### Surface energy and work function of films that contain silicon

The following table gives the surface energy and work function of 10 films that contain silicon, as calculated with PBE in Quantum ESPRESSO.

| crystal | crystal structure | film | surface energy (J/m²) | work function (eV) |
|---|---|---|---|---|
| ZrSiGe(010) | Fdd2 | 6.8 Å | 1.59 | 3.56 |
| W2MoSi5Ge(010) | Cm | 6.9 Å | 2.12 | 4.31 |
| CoIrSi2(001) | P2_1 | 13.9 Å | 1.51 | 4.62 |
| RuSi(001) | P2_13 | 4.7 Å | 1.99 | 4.63 |
| CoNiSiGe(010) | Pmn2_1 | 10.7 Å | 2.05 | 4.69 |
| NiPdSi2(100) | Pmn2_1 | 3.4 Å | 1.38 | 4.71 |
| NiSi(010) | Pnma | 10.2 Å | 1.83 | 4.80 |
| CoNi2Si6(11-20) | P-3m1 | 7.6 Å | 1.33 | 4.86 |
| NiRuSi4(100) | C2/m | 6.3 Å | 1.18 | 4.98 |
| ZnIr2Si2(0001) | P-3m1 | 5.5 Å | 1.20 | 5.04 |

On the whole, the surface energy decreased as the work function increased, so that crystals with a larger work function mostly had a lower surface energy. This did not hold for CoNiSiGe(010) and ZrSiGe(010). The work function of CoNiSiGe(010), 4.69 eV, exceeded that of ZrSiGe(010), 3.56 eV, but the surface energy of CoNiSiGe(010) was higher, at 2.05 J/m² against 1.59 J/m². A mean surface energy of 1.92 J/m² was found for the 3 crystals that contain germanium, and one of 1.49 J/m² for the rest. The crystals CoNiSiGe(010) and NiPdSi2(100) had nearly the same work function (4.69 eV and 4.71 eV) but clearly different values of surface energy (2.05 J/m² and 1.38 J/m²).